## Computed values for crystals of four elements: Young's modulus, longitudinal speed of sound, formation energy and transverse speed of sound

For 12 crystals of four elements I ran MACE-MPA-0 calculations in MACE 0.3.16. The table shows the resulting Young's modulus, longitudinal speed of sound, formation energy and transverse speed of sound.

| crystal | structure | Young's modulus (GPa) | longitudinal speed of sound (km/s) | formation energy (eV/atom) | transverse speed of sound (km/s) |
|---|---|---|---|---|---|
| BaTi2SnO6 | Pmm2 | 94.4 | 4.7 | -2.8589 | 2.822 |
| HfAl2GeO6 | P4/mmm | 268.1 | 7.2 | -2.4993 | 3.951 |
| Al2GaInO6 | Pm | 226.7 | 7.5 | -2.4163 | 4.069 |
| Sc2AlGaSe6 | R3 | 67.2 | 4.2 | -1.1465 | 2.395 |
| Al3CuP2S2 | P-4m2 | 89.2 | 6.7 | -0.6973 | 3.454 |
| VCrWN3 | P3m1 | 332.6 | 6.8 | -0.5721 | 3.550 |
| Pt5RuSiGe2 | Pm | 99.6 | 3.8 | -0.3995 | 1.531 |
| NaScMn4As4 | C2/m | 71.2 | 4.2 | -0.3877 | 2.132 |
| Ta7WSi2C6 | Cm | 269.5 | 5.6 | -0.3586 | 2.789 |
| CoNi2PdGe4 | Pm | 139.6 | 4.9 | -0.3105 | 2.522 |
| VW2Si3Ge3 | Cm | 331.9 | 6.2 | -0.2020 | 3.849 |
| ZrSi3Ge2C2 | Cm | 102.4 | 5.6 | 0.0288 | 2.845 |

I get the highest transverse speed of sound for Al2GaInO6, 4.069 km/s, and the lowest transverse speed of sound for Pt5RuSiGe2, 1.531 km/s. I see a tendency for a higher transverse speed of sound to come with a higher longitudinal speed of sound, with a few entries that don't follow it. One case that doesn't fit is BaTi2SnO6 compared with Ta7WSi2C6. The transverse speed of sound of BaTi2SnO6 is 2.822 km/s and that of Ta7WSi2C6 is 2.789 km/s, but the longitudinal speed of sound of BaTi2SnO6 (4.7 km/s) is lower than the 5.6 km/s of Ta7WSi2C6.